A look at point defects in crystals that contain aluminium through their maximum atomic spin moment and maximum gap near the Fermi level

For 9 point defects in crystals that contain aluminium, we calculated the maximum atomic spin moment and maximum gap near the Fermi level with SCAN, using VASP. The results are collected in the table that follows. Before these calculations, each structure was relaxed with another method, PBEsol.

| crystal | crystal structure | defect | max. spin moment of an atom (μB) | max. gap near the Fermi level (eV) |
|---|---|---|---|---|
| ScAl3O6 | P-3m1 | Sc vacancy, cell of 39 atoms | 0.370 | 4.45 |
| Al2GaInN4 | Pm | Hg-doped, cell of 32 atoms | 0.320 | 1.80 |
| Y2ScAlO6 | P-6m2 | H interstitial, cell of 31 atoms | 0.285 | 1.80 |
| Al2GaN3 | Cm | Pb-doped, cell of 36 atoms | 0.190 | 1.80 |
| AlB2N3 | I-4m2 | Cd-doped, cell of 30 atoms | 0.124 | 3.34 |
| Al3SbAsP | Cm | Sb vacancy, cell of 35 atoms | 0.118 | 0.23 |
| ScAl2GaN4 | Pm | N vacancy (next to 3 Al and 1 Ga), cell of 31 atoms | 0.104 | 2.00 |
| Al3SbAs2 | Imm2 | Sb vacancy, cell of 29 atoms | 0.060 | 0.39 |
| AlN | wurtzite | Al interstitial, cell of 49 atoms | 0.040 | 2.22 |

- No crystal here exceeds the Sc vacancy in ScAl3O6 in maximum gap near the Fermi level, which reaches 4.45 eV, and none falls below the Sb vacancy in Al3SbAsP, at 0.23 eV.
- The maximum gap near the Fermi level does not appear to follow the maximum atomic spin moment in any clear way for this set of crystals.
- The 3 crystals that contain scandium have a mean maximum gap near the Fermi level of 2.75 eV, while the rest average 1.63 eV.